### Films that contain titanium: work function and density of states near the Fermi level

This data set lists the work function and density of states near the Fermi level of 14 films that contain titanium, all calculated with RPBE in SIESTA. The calculations use structures that had first been relaxed with PBEsol.

```
crystal         crystal structure    film  work function (eV)  DOS within 0.2 eV of the Fermi level (states/eV per atom)
Ti2Mo3(100)                  C2/m  12.7 Å               2.686                                                        1.1
ZrTiNiSi3(010)               Amm2   5.6 Å               3.902                                                        1.0
TiSiGe(010)                  Fdd2   6.5 Å               3.625                                                        1.0
TiAg(100)                  P4/nmm   7.2 Å               3.100                                                        0.9
Ti3SeS2(010)                   Cm   8.2 Å               3.242                                                        0.8
TiNbRu2(110)               P4/mmm   8.6 Å               3.972                                                        0.7
HfTiSi2(100)               Pmn2_1   3.7 Å               3.806                                                        0.7
TiPtSi2(100)               Pmn2_1   6.0 Å               4.303                                                        0.6
TiNbO4(010)                  Cmmm  13.5 Å               4.110                                                        0.6
TiH2(110)                fluorite  10.8 Å               2.545                                                        0.5
Ti2Si3Ge(100)                  C2   8.4 Å               3.902                                                        0.5
TiAl2(010)                   Cmmm  12.1 Å               3.876                                                        0.5
HfTi2CN2(110)              I4/mmm   4.4 Å               2.401                                                        0.4
HfTiN2(10-10)               P-3m1   5.3 Å               3.430                                                        0.3
```

The density of states near the Fermi level does not follow the work function in any clear way here. Among the crystals, 5 contain silicon. Their mean work function is 3.908 eV, compared with 3.262 eV for the others. Of all crystals in the table, TiPtSi2(100) has the largest work function (4.303 eV) and HfTi2CN2(110) the smallest (2.401 eV). ZrTiNiSi3(010) and TiAl2(010) are a useful pair to compare. Their work function is nearly equal, 3.902 eV and 3.876 eV, while the density of states near the Fermi level differs clearly, 1.0 states/eV per atom and 0.5 states/eV per atom.